Computed change in volume per atom and gap between filled and empty levels of tellurium-doped crystals

The table below lists the change in volume per atom and gap between filled and empty levels of 14 tellurium-doped crystals, calculated with HSE06 in the unnamed code.

```
crystal     crystal structure                      defect  change in volume (%)  gap between filled and empty levels (eV)
HfO2                 P4_2/nmc  Te-doped, cell of 48 atoms                  0.67                                      4.61
MgSe              zinc blende  Te-doped, cell of 54 atoms                  0.94                                      3.42
GeO2                     Pbcn  Te-doped, cell of 24 atoms                  6.67                                      2.42
Cd5S4O                  I-4m2  Te-doped, cell of 30 atoms                  2.22                                      1.52
Ag3AsS4                Pmn2_1  Te-doped, cell of 32 atoms                  2.09                                      1.31
ZnAg2SnS4               I-42m  Te-doped, cell of 32 atoms                  2.08                                      0.98
CuPN2                   I-42d  Te-doped, cell of 32 atoms                  6.07                                      0.95
Cu2ZnSnSe4                I-4  Te-doped, cell of 32 atoms                  1.08                                      0.69
CdHg2Se2S              Cmc2_1  Te-doped, cell of 36 atoms                  1.81                                      0.50
Mo3Se4                    R-3  Te-doped, cell of 28 atoms                  0.53                                      0.12
InSb                 wurtzite  Te-doped, cell of 36 atoms                  1.16                                      0.00
SiC                      P3m1  Te-doped, cell of 40 atoms                  2.63                                      0.00
GaCdSbSe                  R3m  Te-doped, cell of 52 atoms                  0.74                                      0.00
GaSb              zinc blende  Te-doped, cell of 32 atoms                  3.23                                      0.00
```

No clear connection between the gap between filled and empty levels and the change in volume per atom can be seen in this table.